### Calculated lattice parameter a, longitudinal speed of sound and Grüneisen parameter of crystals of the CsCl type

The table lists the lattice parameter a, longitudinal speed of sound and Grüneisen parameter of 10 crystals of the CsCl type. All values were calculated with PET-OMAD-S in UPET.

\begin{tabular}{lrrr}
\hline
crystal & a (Å) & longitudinal speed of sound (km/s) & Grüneisen parameter at 300 K \\
\hline
GaRh & 2.988 & 5.0 & 2.456 \\
CsBr & 4.238 & 2.4 & 2.231 \\
YHg & 3.664 & 3.2 & 1.964 \\
TiOs & 3.061 & 5.3 & 1.853 \\
TiRu & 3.044 & 6.3 & 1.793 \\
CaHg & 3.718 & 3.0 & 1.774 \\
CaPd & 3.467 & 3.8 & 1.747 \\
LiPd & 2.939 & 4.2 & 1.745 \\
NbW & 3.210 & 4.6 & 1.739 \\
VW & 3.052 & 4.8 & 1.644 \\
\hline
\end{tabular}

The longitudinal speed of sound is highest for TiRu, with 6.3 km/s. It is lowest for CsBr, with 2.4 km/s. The table shows an inverse link. A larger lattice parameter a mostly comes with a lower longitudinal speed of sound. The tendency fails for TiOs and LiPd. Of the two, TiOs has the larger lattice parameter a, with 3.061 Å against 2.939 Å. But the longitudinal speed of sound of TiOs is higher: 5.3 km/s against 4.2 km/s.